**Films that contain antimony: mean nearest-neighbour distance, minimum direct gap and ionisation energy**

Calculations with r2SCAN, run in VASP, provide the mean nearest-neighbour distance, minimum direct gap and ionisation energy of the 9 films that contain antimony in the table below.

```
crystal,crystal structure,film,mean nearest-neighbour distance (Å),minimum direct gap (eV),ionisation energy (eV)
Al5SbAs3P(010),Cm,4.1 Å,2.37,2.27,5.9
Al4SbAsP2(11-20),R3m,4.1 Å,2.35,2.29,5.9
GaInSbP(11-20),P3m1,4.2 Å,2.43,1.72,5.4
Al3Ga3Sb2As3P(010),Cm,6.1 Å,2.45,0.79,5.4
Ga4Sb3As(010),Cm,4.3 Å,2.51,1.65,5.1
AlSb(110),–,"9 Å, Sb at the surface",2.66,1.58,5.1
GaIn2Sb2As(11-20),P3m1,6.6 Å,2.65,0.79,4.9
In3Sb2As(100),I-4m2,6.8 Å,2.74,0.81,4.8
GaSb(10-10),wurtzite,7.6 Å,2.61,0.91,4.7
```

As a rule, the mean nearest-neighbour distance is smaller where the minimum direct gap is larger. The tendency does not hold for AlSb(110) and Al3Ga3Sb2As3P(010). Although AlSb(110) has a larger minimum direct gap (1.58 eV against 0.79 eV), its mean nearest-neighbour distance is larger than that of Al3Ga3Sb2As3P(010) (2.66 Å against 2.45 Å). Splitting the table, we find a mean minimum direct gap of 1.77 eV for the 4 crystals that contain phosphorus and of 1.15 eV for all others.